Density of states near the Fermi level and work function of films that contain germanium

We ran PBE calculations in GPAW for 19 films that contain germanium. The table shows the resulting density of states near the Fermi level and work function.

| crystal | crystal structure | film | DOS within 0.2 eV of the Fermi level (states/eV per atom) | work function (eV) |
|---|---|---|---|---|
| NiPtSiGe(100) | P2_1 | 9.7 Å | 0.466 | 4.662 |
| SiGeC(11-20) | P3m1 | 5.0 Å | 0.248 | 4.639 |
| NiPd2IrGe2(001) | P-4m2 | 6.4 Å | 0.698 | 4.626 |
| CrGeTe2(100) | Pnnm | 10.2 Å | 0.293 | 4.509 |
| GeSn(0001) | P-6m2 | 14.4 Å, H-capped | 0.026 | 4.477 |
| NbMnGe4(100) | C2/m | 16.8 Å | 0.490 | 4.476 |
| MoGe2(001) | – | 12 Å, Ge at the surface | 0.656 | 4.392 |
| MnGe(001) | P2_13 | 7.1 Å | 0.710 | 4.348 |
| TaGe2(0001) | P6_222 | 11.4 Å | 0.624 | 4.338 |
| NiGe(010) | Pmmn | 5.0 Å | 0.435 | 4.332 |
| MnNi2Ge(110) | Heusler | 4.1 Å | 0.688 | 4.299 |
| TaWSi2Ge2(100) | C2/m | 12.3 Å | 0.561 | 4.242 |
| MoGe(10-10) | P6/mmm | 10.9 Å | 0.597 | 4.231 |
| Ti2Si3Ge(100) | C2 | 8.5 Å | 0.486 | 4.210 |
| TiCuGe(100) | Cmcm | 3.8 Å | 0.727 | 4.180 |
| GeSnC2(11-20) | R3m | 3.4 Å | 0.401 | 4.124 |
| Ge2PbC(11-20) | P-6m2 | 9.8 Å | 0.260 | 3.955 |
| Na2Au2GePb(010) | Cm | 4.6 Å | 0.252 | 3.431 |
| Y2AlGe2Sn(100) | C2/m | 10.4 Å | 0.497 | 3.114 |

In this set, the work function does not follow the density of states near the Fermi level in any clear way. Of the crystals, 3 contain tin. Their mean work function is 3.905 eV, against 4.304 eV for the others. NiPtSiGe(100) has the largest work function, at 4.662 eV. Y2AlGe2Sn(100) has the smallest work function, at 3.114 eV.